# Calculated mean nearest-neighbour distance, formation energy and Young's modulus for crystals of space group Pm

The table lists the mean nearest-neighbour distance, formation energy and Young's modulus of 9 crystals of space group Pm, all calculated with PET-OMat-S+D3(BJ) in UPET 0.3.1.

| crystal | mean nearest-neighbour distance (Å) | formation energy (eV/atom) | Young's modulus (GPa) |
|---|---|---|---|
| Be4IBr6Cl | 2.17 | -1.2317 | 15.8 |
| Bi3SbTe5Se | 3.01 | -0.2148 | 47.3 |
| AlInTeSe | 2.57 | -0.4210 | 37.8 |
| InBi2SbTe6 | 3.03 | -0.2064 | 43.0 |
| InSb3Te3Se3 | 2.87 | -0.2413 | 49.2 |
| AlGaInAs3 | 2.49 | -0.2724 | 83.0 |
| Bi4Sb4Te5SeS6 | 2.83 | -0.2471 | 35.4 |
| MnCdCu4Si2Se8 | 2.35 | -0.3181 | 62.9 |
| Mg4Te2SeS | 2.56 | -1.0482 | 33.3 |

Sorting the table by formation energy shows the mean nearest-neighbour distance increasing for the most part. AlGaInAs3 and AlInTeSe do not fit the pattern. With -0.2724 eV/atom, AlGaInAs3 has a higher formation energy than AlInTeSe with -0.4210 eV/atom, yet the mean nearest-neighbour distance of AlGaInAs3 (2.49 Å) is smaller than that of AlInTeSe (2.57 Å). InBi2SbTe6 shows the highest formation energy in the table (-0.2064 eV/atom), Be4IBr6Cl the lowest (-1.2317 eV/atom).